# On the mean nearest-neighbour distance and density of crystals that contain antimony

The following table gives the mean nearest-neighbour distance and density of 16 crystals that contain antimony. Every value in it was calculated with PBEsol in VASP 6.6.1.

```
crystal              structure  mean nearest-neighbour distance (Å)  density (g/cm³)
Al2Ga5SbAs6                R3m                               2.4667            4.880
Li2BiSbS6                  R-3                               2.4859            4.180
NaMgSb                  P4/nmm                               2.9796            3.465
BaSbPO2                 P4/mmm                               2.3824            5.892
GaGeSbS4                 I-4m2                               2.4716            4.500
Li2YSbTe2Se2              P2/m                               2.8510            5.250
YBiSbBrO4               I4/mmm                               2.3184            7.161
AgSbO3        cubic perovskite                               2.1333            7.536
CdGe2SnSb4                  Cm                               2.7548            6.002
Sc2B2SbP3                 Fmm2                               2.1513            3.732
Cu3Sb                     Pmmn                               2.5931            9.022
La5SbN4                   C2/m                               2.5429            6.601
ScBSb2                    P3m1                               2.4009            5.525
Al5GaSb6                  P3m1                               2.6650            4.429
In3Sb2As                  P3m1                               2.7280            5.649
NiCuSbAs                  P3m1                               2.4585            8.087
```

At one end of the range in mean nearest-neighbour distance stands NaMgSb with 2.9796 Å, at the other AgSbO3 with 2.1333 Å. I can make out no clear relation between mean nearest-neighbour distance and density in this table.